The table lists maximum shift of a host atom and outward shift of the neighbours for 12 point defects in crystals that contain phosphorus. All values were calculated at the LDA level with GPAW.

```json
[
  {"crystal": "Ga6AsP5", "crystal structure": "P3m1", "defect": "Ga vacancy (site 6 of 6), cell of 35 atoms", "max. shift of a host atom (Å)": 0.369, "mean outward shift of neighbours (Å)": -0.34},
  {"crystal": "AlInAsP", "crystal structure": "Pmm2", "defect": "In vacancy, cell of 31 atoms", "max. shift of a host atom (Å)": 0.532, "mean outward shift of neighbours (Å)": -0.31},
  {"crystal": "Ga5As4P", "crystal structure": "R3m", "defect": "Ga vacancy (site 4 of 5), cell of 29 atoms", "max. shift of a host atom (Å)": 0.312, "mean outward shift of neighbours (Å)": -0.29},
  {"crystal": "In2AsP", "crystal structure": "P-4m2", "defect": "P vacancy, cell of 31 atoms", "max. shift of a host atom (Å)": 0.305, "mean outward shift of neighbours (Å)": -0.28},
  {"crystal": "K3P", "crystal structure": "P6_3/mmc", "defect": "K vacancy (9-fold site), cell of 23 atoms", "max. shift of a host atom (Å)": 0.479, "mean outward shift of neighbours (Å)": -0.28},
  {"crystal": "Al2AsP", "crystal structure": "P-4m2", "defect": "P vacancy, cell of 63 atoms", "max. shift of a host atom (Å)": 0.206, "mean outward shift of neighbours (Å)": -0.19},
  {"crystal": "AlP", "crystal structure": "zinc blende", "defect": "P vacancy, cell of 31 atoms", "max. shift of a host atom (Å)": 0.174, "mean outward shift of neighbours (Å)": -0.17},
  {"crystal": "InP", "crystal structure": "zinc blende", "defect": "P-on-In antisite, cell of 32 atoms", "max. shift of a host atom (Å)": 0.109, "mean outward shift of neighbours (Å)": -0.11},
  {"crystal": "GaAlP2", "crystal structure": "Cm", "defect": "Al-on-Ga antisite (site 2 of 2), cell of 32 atoms", "max. shift of a host atom (Å)": 0.010, "mean outward shift of neighbours (Å)": -0.01},
  {"crystal": "Al2Ga4As3P3", "crystal structure": "P3m1", "defect": "P-on-Al antisite (next to 4 P), cell of 36 atoms", "max. shift of a host atom (Å)": 0.111, "mean outward shift of neighbours (Å)": 0.01},
  {"crystal": "GaP", "crystal structure": "R-3m", "defect": "Ga-on-P antisite, cell of 28 atoms", "max. shift of a host atom (Å)": 0.090, "mean outward shift of neighbours (Å)": 0.07},
  {"crystal": "TaWMo3P5", "crystal structure": "P3m1", "defect": "Mo-on-P antisite (site 4 of 5), cell of 30 atoms", "max. shift of a host atom (Å)": 0.353, "mean outward shift of neighbours (Å)": 0.13}
]
```

In most cases, the larger the maximum shift of a host atom, the smaller the outward shift of the neighbours. The tendency does not hold for the Mo-on-P antisite in TaWMo3P5 compared with the P vacancy in AlP. Although the Mo-on-P antisite in TaWMo3P5 has the larger maximum shift of a host atom (0.353 Å, against 0.174 Å for the P vacancy in AlP), its outward shift of the neighbours of 0.13 Å is larger than the -0.17 Å of the P vacancy in AlP.

Of all entries, the Mo-on-P antisite in TaWMo3P5 has the largest outward shift of the neighbours, at 0.13 Å, and the Ga vacancy in Ga6AsP5 the smallest, at -0.34 Å. Crystals that contain arsenic (6 entries) have a mean outward shift of the neighbours of -0.23 Å, the others one of -0.06 Å.